Table of crystals of space group P-6m2 with band gaps

For 8 crystals of space group P-6m2 I ran LDA calculations in SIESTA 5.4.2. The table gives the resulting band gaps. Before computing the values, I relaxed the structures with rev-vdW-DF2. The mean atomic mass column comes straight from the formula.

| crystal | band gap (eV) | mean atomic mass (u) |
|---|---|---|
| TiReSe4 | 0.000 | 91.7 |
| GaB5As3N3 | 0.333 | 32.5 |
| VMo3Te8 | 0.000 | 113.3 |
| AlBN2 | 1.722 | 16.5 |
| GaB5Sb3N3 | 0.000 | 44.3 |
| TaWSe4 | 0.000 | 113.4 |
| WMoS4 | 0.856 | 68.0 |
| GaB5P3N3 | 0.587 | 21.6 |

The band gap and the mean atomic mass tend to move in opposite directions here. Compare WMoS4 and GaB5As3N3. The band gap of WMoS4 is larger (0.856 eV against 0.333 eV), but its mean atomic mass, 68.0 u, is higher than that of GaB5As3N3, 32.5 u. The band gap decreases steadily along GaB5P3N3 0.587 eV, GaB5As3N3 0.333 eV, GaB5Sb3N3 0.000 eV, where only one element changes, down its group.